Computed gap between filled and empty levels, change in volume per atom and distance to the site's neighbours for a set of point defects in crystals that contain tantalum

For 15 point defects in crystals that contain tantalum, the table gives the gap between filled and empty levels, change in volume per atom and distance to the site's neighbours as calculated with r2SCAN+rVV10. The calculations were run in the unnamed code.

\begin{tabular}{lrrrrr}
\hline
crystal & crystal structure & defect & gap between filled and empty levels (eV) & change in volume (\%) & mean distance to neighbours (Å) \\
\hline
Ta2O5 & Pmmn & 12.5\% Cr & 1.073 & -2.097 & 1.8828 \\
YTaO4 & C2/c & Mg-doped, cell of 24 atoms & 0.000 & -1.960 & 2.3341 \\
TaInO4 & P2/c & Ge-doped, cell of 24 atoms & 0.229 & -1.423 & 2.0821 \\
Ta3N5 & Cmcm & V-doped, cell of 48 atoms & 1.345 & -0.760 & 2.0534 \\
Y3TaO7 & Cmcm & Mo-doped, cell of 44 atoms & 0.742 & -0.352 & 1.9626 \\
SrTaNO2 & C2/m & La-doped, cell of 40 atoms & 0.000 & -0.164 & 2.8107 \\
ScTaPb2O6 & Pmm2 & Sn-doped, cell of 40 atoms & 2.661 & 0.080 & 2.5388 \\
Ta2NiO6 & P4\_2/mnm & Cu-doped, cell of 36 atoms & 0.790 & 0.234 & 2.0852 \\
TaNbO5 & Pm & Cl-doped, cell of 28 atoms & 0.000 & 0.695 & 2.4386 \\
Ta2VO6 & P4\_2/mnm & Nb-doped, cell of 36 atoms & 0.000 & 0.986 & 2.1070 \\
TaAs & I4\_1md & Pb-doped, cell of 36 atoms & 0.000 & 1.435 & 2.7418 \\
LiTaO3 & R3c & In-doped, cell of 40 atoms & 0.411 & 1.597 & 2.1164 \\
TaNO & C2/m & Pb-doped, cell of 48 atoms & 0.690 & 1.675 & 2.2588 \\
K3TaO8 & I-42m & Rb-doped, cell of 24 atoms & 3.959 & 1.783 & 2.7438 \\
ScTaO4 & P2/c & Y-doped, cell of 24 atoms & 4.689 & 2.276 & 2.2371 \\
\hline
\end{tabular}

A similar distance to the site's neighbours does not mean a similar gap between filled and empty levels here. The distance to the site's neighbours is 2.7418 Å for Pb-doped TaAs and 2.7438 Å for Rb-doped K3TaO8, while the gap between filled and empty levels is 0.000 eV and 3.959 eV. There is no clear connection here between the distance to the site's neighbours and the gap between filled and empty levels.